# Summary of volume per atom and density of states near the Fermi level for crystals of space group P-3m1 that contain sulfur

For 13 crystals of space group P-3m1 that contain sulfur, the volume per atom and density of states near the Fermi level were calculated in the unnamed plane-wave code with rVV10, and the table collects the results. Unlike the other columns, the mean atomic mass was fixed by the formula alone.

| crystal | volume per atom (Å³) | DOS within 0.2 eV of the Fermi level (states/eV per atom) | mean atomic mass (u) |
|---|---|---|---|
| Ga2SeS2 | 23.476 | 0.56 | 57 |
| TaSnSe2S2 | 23.179 | 0.41 | 87 |
| NbSnSe2S2 | 23.098 | 0.41 | 72 |
| In2Ge2S5 | 22.759 | 0.22 | 59 |
| ReSnSe2S2 | 22.477 | 0.55 | 88 |
| NbSn2S6 | 22.352 | 0.30 | 58 |
| WSn2S6 | 21.913 | 0.21 | 68 |
| ReSn2S6 | 21.827 | 0.27 | 68 |
| MnGa2S4 | 21.258 | 0.18 | 46 |
| CrGa2S4 | 20.813 | 0.57 | 46 |
| Ga2CuS4 | 20.425 | 0.39 | 47 |
| Al2Ge2S5 | 19.715 | 0.02 | 40 |
| Ga2Fe2S5 | 19.294 | 0.84 | 46 |

The volume per atom ranged from 19.294 Å³ for Ga2Fe2S5 to 23.476 Å³ for Ga2SeS2. As a tendency, crystals with a larger volume per atom also showed a higher mean atomic mass. One exception was Ga2SeS2: its volume per atom was larger than that of ReSnSe2S2 (23.476 Å³ against 22.477 Å³), yet its mean atomic mass was lower (57 u against 88 u). ReSnSe2S2 and NbSn2S6 had nearly the same volume per atom, 22.477 Å³ and 22.352 Å³, but clearly different mean atomic mass: 88 u against 58 u. Averaged over the 4 crystals that contain selenium, the volume per atom was 23.057 Å³, compared with 21.151 Å³ for the others.